## Band gap and maximum atomic spin moment of crystals of space group P4/mmm that contain mercury

I calculated the band gap and maximum atomic spin moment of 6 crystals of space group P4/mmm that contain mercury with PBE, running CP2K 2026.2, and set out the values in the table below. The atomic positions and cell shapes are those obtained by an earlier relaxation with PBEsol. Unlike the other columns, the mean atomic mass requires no calculation of the kind described here, since it is fixed by the formula. The band gaps reported here come from PBE, which usually underestimates them compared with measurement.

| crystal | band gap (eV) | max. spin moment of an atom (μB) | mean atomic mass (u) |
|---|---|---|---|
| Ca2CrHgS4 | 0.354 | 3.6 | 57.62 |
| Sr2CrHgS4 | 0.568 | 3.7 | 69.51 |
| Ba2CrHgS4 | 0.760 | 3.8 | 81.94 |
| Ba2FeHgS4 | 0.000 | 3.0 | 82.42 |
| CrHgPb2S4 | 0.000 | 3.7 | 99.40 |
| MnHg3 | 0.000 | 4.5 | 164.18 |

There is a tendency, though not a strict one, for the mean atomic mass to decrease as the band gap increases. A counterexample: Ba2CrHgS4 (band gap 0.760 eV, mean atomic mass 81.94 u) and Ca2CrHgS4 (band gap 0.354 eV, mean atomic mass 57.62 u). The band gap of Ba2CrHgS4 is larger, yet its mean atomic mass is higher.